We report the maximum atomic spin moment, distance to the site's neighbours and gap between filled and empty levels of 9 germanium-doped crystals. All values were computed with PBE in VASP 6.6.1.

| crystal | crystal structure | defect | max. spin moment of an atom (μB) | mean distance to neighbours (Å) | gap between filled and empty levels (eV) |
|---|---|---|---|---|---|
| MnBi2Te2Se2 | – | Ge-doped, sheet, cell of 28 atoms | 4.12 | 2.6699 | 0.000 |
| MgCdPCl | I2_12_12_1 | Ge-doped, cell of 32 atoms | 0.27 | 2.6533 | 0.344 |
| GaAlN2 | P-4m2 | Ge-doped, cell of 32 atoms | 0.28 | 2.2959 | 0.000 |
| LuAl2BiO6 | R3 | Ge-doped, cell of 40 atoms | 0.29 | 2.1920 | 0.401 |
| AlGaO3 | R3 | Ge-doped, cell of 40 atoms | 0.31 | 2.0910 | 0.000 |
| K2BiSbO6 | R3 | Ge-doped, cell of 40 atoms | 0.13 | 1.9469 | 0.000 |
| BaLaGaO4 | P2_12_12_1 | Ge-doped, cell of 28 atoms | 0.22 | 1.9165 | 0.295 |
| Ba3SrNb2O9 | P-3m1 | Ge-doped, cell of 30 atoms | 0.19 | 1.8679 | 0.000 |
| RbNa2BO3 | Pmmn | Ge-doped, cell of 28 atoms | 0.22 | 1.7875 | 0.654 |

We observe a positive trend between the maximum atomic spin moment and the distance to the site's neighbours. Exceptions may occur. The trend does not hold for Ge-doped AlGaO3 and Ge-doped MgCdPCl. Ge-doped AlGaO3 has a maximum atomic spin moment of 0.31 μB, which is larger than the 0.27 μB of Ge-doped MgCdPCl. Its distance to the site's neighbours of 2.0910 Å is still smaller than the 2.6533 Å of Ge-doped MgCdPCl. We separate the 6 crystals that contain oxygen from the rest. Their mean maximum atomic spin moment is 0.23 μB, against 1.56 μB for the others.